We calculated the density and mean nearest-neighbour distance of 7 crystals of two elements with HSEsol, using the unnamed code, and collected the results in the table. The mean atomic mass column needs no calculation of the crystal. The formula fixes it.

| crystal | structure | density (g/cm³) | mean atomic mass (u) | mean nearest-neighbour distance (Å) |
|---|---|---|---|---|
| CdSe | wurtzite | 5.690 | 95.69 | 2.626 |
| AlAu | P4/nmm | 11.454 | 111.98 | 2.574 |
| RuMo | P-3m1 | 11.528 | 98.51 | 2.643 |
| AuSn | rock salt | 11.722 | 157.84 | 2.817 |
| PdRu | P-3m1 | 12.590 | 103.75 | 2.625 |
| ZnAu | P4/nmm | 13.883 | 131.18 | 2.645 |
| IrRu | P-3m1 | 18.212 | 146.64 | 2.621 |

The largest mean nearest-neighbour distance in the table belongs to AuSn (2.817 Å), the smallest to AlAu (2.574 Å). There is no clear tendency between mean atomic mass and mean nearest-neighbour distance among these crystals.